This table gives calculated band gap, density and mean nearest-neighbour distance for 11 crystals of space group Pmma that contain oxygen. The calculations used r2SCAN and were run in the unnamed code. As a quantity determined by the formula, the mean atomic mass is not among the calculated results.

| crystal | mean atomic mass (u) | band gap (eV) | density (g/cm³) | mean nearest-neighbour distance (Å) |
|---|---|---|---|---|
| ZrTiO4 | 33.8 | 2.447 | 4.368 | 1.984 |
| BaSrTi2O6 | 41.7 | 2.196 | 5.609 | 2.127 |
| SrCaGe2O6 | 36.9 | 1.305 | 5.727 | 2.030 |
| InCu3O2 | 56.2 | 0.000 | 6.049 | 1.931 |
| WTeO6 | 50.9 | 0.721 | 6.286 | 1.886 |
| ZnCdGeO4 | 44.9 | 1.327 | 6.394 | 1.946 |
| ZnCdSnO4 | 51.5 | 1.140 | 6.671 | 2.030 |
| LuYAl2O6 | 41.4 | 5.107 | 6.861 | 1.950 |
| TiWO4 | 49.3 | 0.000 | 7.204 | 1.926 |
| ReWO6 | 58.3 | 0.000 | 7.217 | 1.877 |
| InAu3O2 | 123.0 | 0.000 | 10.610 | 2.092 |

Across the table, the band gap is usually smaller where the mean atomic mass is higher. Against this tendency, the band gap of BaSrTi2O6 is larger than that of SrCaGe2O6, 2.196 eV as opposed to 1.305 eV, even though BaSrTi2O6 has the higher mean atomic mass of the two (41.7 u as opposed to 36.9 u). Although the mean atomic mass of BaSrTi2O6 (41.7 u) is close to that of LuYAl2O6 (41.4 u), the two crystals differ markedly in band gap, with 2.196 eV and 5.107 eV.